### Calculated density of states near the Fermi level, mean nearest-neighbour distance and work function, films that contain titanium

Below are density of states near the Fermi level, mean nearest-neighbour distance and work function for 16 films that contain titanium. All numbers come from our own PBE calculations in VASP 6.6.1.

\begin{tabular}{lrrrrr}
\hline
crystal & crystal structure & film & DOS within 0.2 eV of the Fermi level (states/eV per atom) & mean nearest-neighbour distance (Å) & work function (eV) \\
\hline
HfTi2N3(10-10) & P-3m1 & 10.7 Å & 0.46 & 2.061 & 4.066 \\
TiNbN2(11-20) & P-6m2 & 7.3 Å & 0.50 & 2.078 & 3.974 \\
ZrTiN2(100) & Pmmn & 4.6 Å & 0.53 & 2.021 & 3.468 \\
TiWO4(100) & I-4m2 & 5.9 Å & 0.56 & 1.871 & 4.379 \\
Ti2NiPtSi4(010) & – & 13 Å, Ni at the surface & 0.58 & 2.457 & 4.611 \\
Ti2CN(10-10) & P-3m1 & 7.8 Å & 0.67 & 2.084 & 2.975 \\
TiNi4Si2Ge(001) & – & 12 Å, Ti at the surface & 0.68 & 2.314 & 3.830 \\
TiTaRu2(110) & – & 9 Å, Ru at the surface & 0.73 & 2.632 & 4.562 \\
TiTaSiGe(100) & Pmmn & 3.6 Å & 0.81 & 2.584 & 4.012 \\
TiAu3(100) & I4/mmm & 6.4 Å & 0.82 & 2.792 & 4.761 \\
TiAlAs(010) & Fdd2 & 8.9 Å & 0.82 & 2.608 & 3.806 \\
Ti2Nb4C3(10-10) & – & 8 Å, Ti at the surface & 0.88 & 2.134 & 3.109 \\
TiPd3(0001) & P6\_3/mmc & 4.5 Å & 0.95 & 2.539 & 4.958 \\
Ti3Al2Ga(001) & P2/m & 13.9 Å & 1.09 & 2.780 & 4.371 \\
TiTa2(001) & – & 10 Å, Ti at the surface & 1.39 & 2.811 & 3.265 \\
Ti2Ni(111) & – & 10 Å, Ti at the surface & 1.83 & 2.510 & 2.960 \\
\hline
\end{tabular}

The table shows the density of states near the Fermi level mostly following the mean nearest-neighbour distance: larger mean nearest-neighbour distance, higher density of states near the Fermi level. TiAu3(100) and Ti2Ni(111) do not fit the tendency. With the larger mean nearest-neighbour distance (2.792 Å against 2.510 Å), TiAu3(100) still has the lower density of states near the Fermi level (0.82 states/eV per atom against 1.83 states/eV per atom). For the density of states near the Fermi level, Ti2Ni(111) leads the table with 1.83 states/eV per atom, and HfTi2N3(10-10) comes last with 0.46 states/eV per atom.